For 12 crystals of three elements, we compute the degree of spin polarisation near the Fermi level, density of states near the Fermi level and volume per atom with PBEsol, using VASP 6.6.1, and collect the results in the table below. The column for mean atomic mass needs no calculation, since the formula alone determines it.

<table>
<tr><th>crystal</th><th>degree of spin polarisation (%)</th><th>DOS within 0.2 eV of the Fermi level (states/eV per atom)</th><th>mean atomic mass (u)</th><th>volume per atom (Å³)</th></tr>
<tr><td>YVO3 (Imma)</td><td>98.92</td><td>0.54</td><td>37.6</td><td>11.04</td></tr>
<tr><td>HfMoO4 (Cmmm)</td><td>98.30</td><td>0.33</td><td>56.4</td><td>11.84</td></tr>
<tr><td>DyGa5Co (P4/mmm)</td><td>70.01</td><td>0.96</td><td>81.4</td><td>16.47</td></tr>
<tr><td>Al2Co3Ni (Amm2)</td><td>62.98</td><td>0.98</td><td>48.2</td><td>11.19</td></tr>
<tr><td>CoCu6Pt (P4/mmm)</td><td>57.01</td><td>0.80</td><td>79.4</td><td>11.76</td></tr>
<tr><td>CoNiCu4 (R-3m)</td><td>55.18</td><td>1.18</td><td>62.0</td><td>13.17</td></tr>
<tr><td>Mn2TeSe (P-4m2)</td><td>36.72</td><td>0.54</td><td>79.1</td><td>27.19</td></tr>
<tr><td>Mn2GeB (Pmn2_1)</td><td>19.93</td><td>0.70</td><td>48.3</td><td>10.78</td></tr>
<tr><td>VCuO2 (P6_3/mmc)</td><td>9.52</td><td>0.52</td><td>36.6</td><td>9.93</td></tr>
<tr><td>Nb2Al3Co3 (P-4m2)</td><td>8.35</td><td>1.10</td><td>55.4</td><td>13.47</td></tr>
<tr><td>BaMn2P2 (P-3m1)</td><td>6.80</td><td>0.73</td><td>61.8</td><td>18.49</td></tr>
<tr><td>Fe6GeAs (R-3m)</td><td>1.33</td><td>0.73</td><td>60.3</td><td>11.14</td></tr>
</table>

At 98.92 %, the degree of spin polarisation near the Fermi level of YVO3 is the highest degree of spin polarisation near the Fermi level in the table. The lowest degree of spin polarisation near the Fermi level belongs to Fe6GeAs, with 1.33 %. For this set of crystals, knowing the density of states near the Fermi level tells us little about the degree of spin polarisation near the Fermi level. The mean degree of spin polarisation near the Fermi level is 68.91 % for the 3 crystals that contain oxygen, compared with 35.37 % for the rest of the table.